### Calculated ionisation energy, electron affinity and minimum direct gap of films with (11-20) faces

To get a feel for how such data can be read, we start from a table of 16 films with (11-20) faces. Their ionisation energy, electron affinity and minimum direct gap were calculated with HSEsol in VASP. The geometry of each crystal was taken from a previous relaxation, which used PBEsol as its method.

```
crystal,crystal structure,film,ionisation energy (eV),electron affinity (eV),minimum direct gap (eV)
BiSb(11-20),R3m,13.3 Å,4.728,4.296,0.532
AlInSbAs(11-20),R3m,6.5 Å,5.373,4.655,0.936
GeTe(11-20),R3m,10.4 Å,4.963,4.199,0.940
Hg2TeSe(11-20),R3m,6.7 Å,5.581,4.254,1.327
Pb5Te4Se(11-20),R-3m,9.0 Å,5.120,3.831,1.436
AlIn2Sb2As(11-20),P3m1,8.9 Å,5.293,3.835,1.527
SnPbSeS(11-20),R3m,8.4 Å,4.814,3.422,1.532
AlGaInAs3(11-20),P3m1,10.3 Å,5.526,4.159,1.752
Al4C3(11-20),R-3m,8.3 Å,5.272,3.612,1.900
GaCuO2(11-20),P6_3/mmc,4.5 Å,5.642,3.639,2.020
In3As2P(11-20),P3m1,4.3 Å,5.620,3.414,2.332
Ba2SO(11-20),R-3m,6.2 Å,4.204,1.739,2.596
ScInN2(11-20),P3m1,3.5 Å,5.191,2.671,2.647
ZnHgS2(11-20),P3m1,5.9 Å,6.648,3.865,2.783
LuCuIN(11-20),P3m1,3.7 Å,4.999,2.207,2.792
MgZn3O4(11-20),R3m,6.5 Å,6.985,3.710,3.275
```

Reading down the column, we find that the minimum direct gap is largest for MgZn3O4(11-20), at 3.275 eV, and smallest for BiSb(11-20), at 0.532 eV. There is a clear inverse trend between the minimum direct gap and the electron affinity. On the whole, the crystals with a larger minimum direct gap show a smaller electron affinity. Not every pair follows the trend, however. ZnHgS2(11-20) has a larger minimum direct gap than SnPbSeS(11-20), with 2.783 eV compared with 1.532 eV, but its electron affinity of 3.865 eV is larger than the 3.422 eV of SnPbSeS(11-20). It can also help to split the table into groups. The 3 crystals that contain antimony have a mean minimum direct gap of 0.998 eV, while the rest have a mean of 2.102 eV.